Below are 11 crystals that contain aluminium with their Young's modulus, density, volume per atom and maximum zone-centre phonon frequency without LO shift, as calculated using UPET 0.3.1 with PET-MAD-S 1.6.

```
crystal     structure  Young's modulus (GPa)  density (g/cm³)  volume per atom (Å³)  max. phonon at Γ, no LO shift (cm⁻¹)
ZnAlPd4        Pmn2_1                    150           10.021                  14.3                                301.41
TiTaAlRu         P4mm                    160            9.465                  15.7                                312.31
AlIn4N5           R3m                    159            6.361                  14.5                                759.59
LiLu4AlSe8      F-43m                     65            6.314                  25.7                                327.78
AlPbS2F        P4/mmm                    154            6.002                  17.6                                436.31
AlInBAs3           Cm                    116            4.979                  21.0                                590.95
Al2In4As5P       P3m1                     79            4.878                  26.1                                419.73
AlIn5As2P4         Cm                     78            4.718                  25.7                                373.32
AlIn4P5            Cm                     86            4.335                  24.6                                409.14
BaAlS2F        P4/mmm                    137            4.319                  19.0                                305.76
Al3In4P7          R3m                     93            3.834                  23.4                                456.02
```

As a general tendency, a larger volume per atom goes with a lower Young's modulus in this table. Against the tendency, TiTaAlRu shows a larger volume per atom than ZnAlPd4 (15.7 Å³ vs. 14.3 Å³), while its Young's modulus is higher (160 GPa vs. 150 GPa).